# Calculated maximum shift of a host atom and density of states near the Fermi level of point defects in crystals that contain molybdenum

The table below lists the maximum shift of a host atom and density of states near the Fermi level of 9 point defects in crystals that contain molybdenum, all calculated with PBEsol in VASP.

```
crystal     crystal structure                                             defect  max. shift of a host atom (Å)  DOS within 0.4 eV of the Fermi level (states/eV per atom)
Al5CuWMo               P4/mmm                 W-on-Mo antisite, cell of 32 atoms                           0.01                                                       0.18
WMoSi2Ge2                C2/m                       Mo vacancy, cell of 35 atoms                           0.06                                                       0.18
MoAsP                      Cm                  Mo interstitial, cell of 37 atoms                           0.33                                                       0.38
Ba2TiMoO6              P4/mmm                Ti-on-Ba antisite, cell of 30 atoms                           0.27                                                       0.39
MoN                    P6_3mc         Mo vacancy (site 2 of 2), cell of 31 atoms                           0.12                                                       0.43
TaMo2Si2C5               P3m1          C vacancy (site 2 of 5), cell of 39 atoms                           0.35                                                       0.48
Ti3MoSi4                   Pm                Ti-on-Mo antisite, cell of 32 atoms                           0.03                                                       0.54
Ti3Al8Mo                 Imm2  Ti-on-Al antisite (site 1 of 8), cell of 24 atoms                           0.03                                                       0.58
OsMo3                   Pm-3n                       Os vacancy, cell of 31 atoms                           0.04                                                       0.96
```

The density of states near the Fermi level and the maximum shift of a host atom show no obvious connection across these crystals. The maximum shift of a host atom ranges from 0.01 Å for the W-on-Mo antisite in Al5CuWMo up to 0.35 Å for the C vacancy in TaMo2Si2C5.